VASP 6.6.1 calculations with HSEsol provided the band gaps of the 11 crystals of space group R-3m in the table. These calculations used structures relaxed in advance with r2SCAN. The mean atomic mass is not a result of the calculations. It follows from the chemical formula.

| crystal | band gap (eV) | mean atomic mass (u) |
|---|---|---|
| TiSn3Te8 | 0.000 | 119 |
| Mg6Sb3As | 0.727 | 59 |
| La2AsN | 0.000 | 92 |
| Ba3Nb2O8 | 6.061 | 56 |
| B | 2.032 | 11 |
| TiSn3Se8 | 0.466 | 86 |
| Sn5Te3Se2 | 0.000 | 113 |
| GaCuS2 | 1.446 | 49 |
| MgZnSe2 | 1.171 | 62 |
| TiSn3S8 | 1.319 | 55 |
| GaCuO2 | 2.396 | 41 |

Crystals with a larger band gap generally have a lower mean atomic mass. Ba3Nb2O8 departs from this tendency: its band gap is larger than that of B (6.061 eV against 2.032 eV), yet its mean atomic mass is higher (56 u against 11 u). In the series TiSn3S8 1.319 eV, TiSn3Se8 0.466 eV, TiSn3Te8 0.000 eV, in which one element is replaced by the next member of its group, the band gap falls at each step.